## Electron affinity, minimum direct gap and ionisation energy of films with (010) faces

The table below lists the electron affinity, minimum direct gap and ionisation energy of 6 films with (010) faces, calculated with WC in GPAW 26.7.0. All calculations used structures previously relaxed at the r2SCAN level.

```
crystal	crystal structure	film	electron affinity (eV)	minimum direct gap (eV)	ionisation energy (eV)
CdPbAsP(010)	Cc	8.6 Å	4.436	0.546	4.935
CuAsS(010)	Pnma	5.6 Å	4.002	0.897	4.899
Tl3AsSe2S(010)	Cm	9.6 Å	3.281	1.350	4.562
GaIn2SbAs2(010)	Imm2	6.4 Å	4.319	0.693	4.555
SiGe(010)	Cm	7.9 Å, H-capped	3.291	1.156	4.447
Sr3As4(010)	Fdd2	8.9 Å	2.611	0.759	3.274
```

The upper end of the minimum direct gap range was 1.350 eV, for Tl3AsSe2S(010). The lower end was 0.546 eV, for CdPbAsP(010). As a rule, where the electron affinity was larger, the minimum direct gap was smaller. The trend did not hold for SiGe(010) compared with Sr3As4(010). Although SiGe(010) had the larger electron affinity (3.291 eV versus 2.611 eV), its minimum direct gap (1.156 eV) was larger than that of Sr3As4(010) (0.759 eV).